# Point defects in crystals that contain copper: outward shift of the neighbours and maximum shift of a host atom

The table lists 7 point defects in crystals that contain copper. For each, it gives the outward shift of the neighbours and maximum shift of a host atom. All values were calculated with SevenNet-l3i5 in SevenNet 0.13.0.

| crystal | crystal structure | defect | mean outward shift of neighbours (Å) | max. shift of a host atom (Å) |
|---|---|---|---|---|
| Hf2FeCuO6 | R3 | O vacancy (3-fold site), cell of 39 atoms | 0.22 | 0.65 |
| Cu2ZnSnS4 | I-4 | Sn-on-S antisite, cell of 32 atoms | 0.24 | 0.44 |
| Li4CoCuO4 | P2/m | Co-on-Cu antisite, cell of 40 atoms | 0.02 | 0.02 |
| Sr3Sc2Cu2S2O5 | I4/mmm | Sr vacancy (12-fold site), cell of 27 atoms | 0.08 | 0.29 |
| AlCu | R-3m | Cu-on-Al antisite, cell of 36 atoms | -0.02 | 0.04 |
| AlCuSe2 | I-42d | Al-on-Se antisite, cell of 32 atoms | 0.04 | 0.21 |
| LiBeCuIr | F-43m | Li-on-Be antisite, cell of 32 atoms | 0.11 | 0.18 |

The outward shift of the neighbours and the maximum shift of a host atom tend to rise together. A larger outward shift of the neighbours usually comes with a larger maximum shift of a host atom. Some crystals may not follow. Not every pair fits. The Sn-on-S antisite in Cu2ZnSnS4 has the larger outward shift of the neighbours, 0.24 Å compared with 0.22 Å for the O vacancy in Hf2FeCuO6. Its maximum shift of a host atom, 0.44 Å, is smaller than the 0.65 Å of the O vacancy in Hf2FeCuO6. The Sn-on-S antisite in Cu2ZnSnS4 has the largest outward shift of the neighbours in the table, at 0.24 Å. The Cu-on-Al antisite in AlCu has the smallest, at -0.02 Å.